# Minimum direct gap and ionisation energy in a set of films that contain oxygen

Each row is one of 17 films that contain oxygen. The minimum direct gap and ionisation energy come from calculations with PW91. The program was GPAW. Structural relaxation was done first, with PBE, not with the method used for the values here.

| crystal | crystal structure | film | minimum direct gap (eV) | ionisation energy (eV) |
|---|---|---|---|---|
| SiO2(001) | P4_12_12 | 7.1 Å | 3.9 | 7.90 |
| SnO2(100) | Pbcn | 4.8 Å | 1.2 | 7.73 |
| SnSiO4(100) | P-42_1m | 9.1 Å | 1.9 | 7.46 |
| BaWO4(001) | I4_1/a | 12.9 Å | 4.5 | 6.99 |
| Li2TaSbO6(11-20) | R-3 | 5.2 Å | 2.4 | 6.57 |
| LiBO2(110) | I-42d | 6.0 Å | 5.6 | 6.48 |
| Zn3SO2(110) | Cmc2_1 | 15.5 Å | 1.6 | 6.46 |
| MgZnO2(010) | Pmc2_1 | 17.0 Å | 2.1 | 6.40 |
| Ga2O3(0001) | R-3c | 4.5 Å | 2.3 | 6.26 |
| Ta2O5(100) | Cmmm | 5.8 Å | 2.6 | 6.17 |
| Ag2CO3(001) | P2_1/m | 15.0 Å | 0.9 | 6.14 |
| HfO2(100) | P4_2/nmc | 10.8 Å | 3.8 | 6.03 |
| AlBiO3(100) | C2/m | 11.8 Å | 2.6 | 5.96 |
| ZrO2(100) | P4_2/nmc | 9.1 Å | 3.0 | 5.14 |
| MgCu2O3(100) | Pmmn | 8.1 Å | 0.2 | 4.60 |
| NaLuO2(001) | I4_1/amd | 10.1 Å | 2.8 | 4.29 |
| Y2O3(0001) | R-3c | 5.1 Å | 2.3 | 3.41 |

The minimum direct gap says little about the ionisation energy here. The two do not follow each other in any clear way. The highest ionisation energy belongs to SiO2(001), with 7.90 eV. The lowest ionisation energy belongs to Y2O3(0001), with 3.41 eV.